### Films with (11-20) faces that contain zinc: mean nearest-neighbour distance and surface energy

Listed here are 13 films with (11-20) faces that contain zinc together with their mean nearest-neighbour distance and surface energy, each obtained from a CHGNet 0.3.0 calculation in the chgnet package.

```
crystal,crystal structure,film,mean nearest-neighbour distance (Å),surface energy (J/m²)
Zn2CdTe3(11-20),P3m1,8.9 Å,2.6507,0.07
ZnHgTeSe(11-20),R3m,4.4 Å,2.5233,0.07
Zn2SeS(11-20),R3m,3.9 Å,2.3112,0.25
Zn2BeTeSe2(11-20),P3m1,8.0 Å,2.3331,0.25
Ca2Zn2SeS3(11-20),P3m1,10.4 Å,2.4654,0.27
SrZn2As2(11-20),P-3m1,8.5 Å,2.6227,0.29
Zn3SeS2(11-20),R3m,5.8 Å,2.3241,0.32
ZnS(11-20),wurtzite,5.8 Å,2.3031,0.39
Zn(11-20),hcp,9.2 Å,2.6121,0.44
ZnCdO2(11-20),R3m,5.1 Å,1.9819,0.54
Y2ZnNiO6(11-20),R-3,8.1 Å,1.9745,0.64
La2ZnNiO6(11-20),R-3,8.2 Å,1.9949,0.66
MgZnO2(11-20),P3m1,8.2 Å,1.9534,1.00
```

Zn2CdTe3(11-20) shows the largest mean nearest-neighbour distance in the table (2.6507 Å), while the smallest belongs to MgZnO2(11-20) (1.9534 Å). In general, the mean nearest-neighbour distance tends to be smaller where the surface energy is higher, though not in every case. Zn(11-20) goes against this trend. Its surface energy is higher than that of Zn2SeS(11-20), 0.44 J/m² against 0.25 J/m². Yet its mean nearest-neighbour distance is larger, 2.6121 Å against 2.3112 Å.